# The basal-plane thermal expansion coefficient at 300 K, maximum zone-centre phonon frequency without LO shift, elastic constant C33 and longitudinal speed of sound of crystals of space group R3m that contain phosphorus

The table below lists the basal-plane thermal expansion coefficient at 300 K, maximum zone-centre phonon frequency without LO shift, elastic constant C33 and longitudinal speed of sound of 7 crystals of space group R3m that contain phosphorus, calculated with PBEsol in VASP.

```
crystal	basal-plane thermal expansion coefficient at 300 K (×10⁻⁶/K)	max. phonon at Γ, no LO shift (cm⁻¹)	C33 (GPa)	longitudinal speed of sound (km/s)
AlBPN	3.4	857.80	396.3	10.432
GaBP2	5.5	722.04	281.9	7.608
InBPN	5.3	952.97	343.4	6.780
Al3GaAs3P	4.6	432.45	147.1	5.876
GaInP2	5.5	351.64	148.9	5.301
GaTlAsP	6.3	331.39	120.9	4.045
K4ZnAsP	33.9	392.69	44.1	3.595
```

On the whole, crystals with a higher maximum zone-centre phonon frequency without LO shift also tend to have a higher elastic constant C33, although the trend is not without exceptions. InBPN is one case that doesn't fit. Its maximum zone-centre phonon frequency without LO shift of 952.97 cm⁻¹ is higher than the 857.80 cm⁻¹ of AlBPN. Its elastic constant C33 of 343.4 GPa is lower than the 396.3 GPa of AlBPN. The 3 crystals that contain boron have a mean maximum zone-centre phonon frequency without LO shift of 844.27 cm⁻¹, while the remaining ones average 377.04 cm⁻¹.